Crystals of space group R3m: calculated band gap and effective electron mass

The band gap and effective electron mass shown here for 10 crystals of space group R3m were not measured but calculated, with PBEsol as implemented in Quantum ESPRESSO. The mean atomic mass given in the table was not a result of the calculations but followed directly from the chemical formula.

| crystal | band gap (eV) | electron mass (mₑ) | mean atomic mass (u) |
|---|---|---|---|
| Al3Ga4P7 | 1.4 | 0.36 | 41 |
| SrCa3Al6O13 | 3.7 | 0.46 | 25 |
| Cd5Te4Se | 0.3 | 0.05 | 115 |
| RbLiTa2O6 | 2.6 | 0.58 | 55 |
| Zr4NiPt3Ge4 | 0.9 | 1.25 | 108 |
| AlGa6As5P2 | 0.7 | 0.06 | 63 |
| Ga2In3AsP4 | 0.4 | 0.05 | 68 |
| LaTa3Pb3O12 | 3.0 | 0.68 | 79 |
| MgZn4Se2S3 | 1.6 | 0.15 | 54 |
| Ga6InN7 | 0.7 | 0.13 | 45 |

A mean effective electron mass of 0.15 mₑ was found for the 4 crystals that contain gallium, and one of 0.53 mₑ for the rest. Crystals with a larger band gap generally also had a larger effective electron mass. A comparison of SrCa3Al6O13 and Zr4NiPt3Ge4 gave a contrary result: SrCa3Al6O13 had a larger band gap (3.7 eV, against 0.9 eV for Zr4NiPt3Ge4), but its effective electron mass was smaller (0.46 mₑ, against 1.25 mₑ).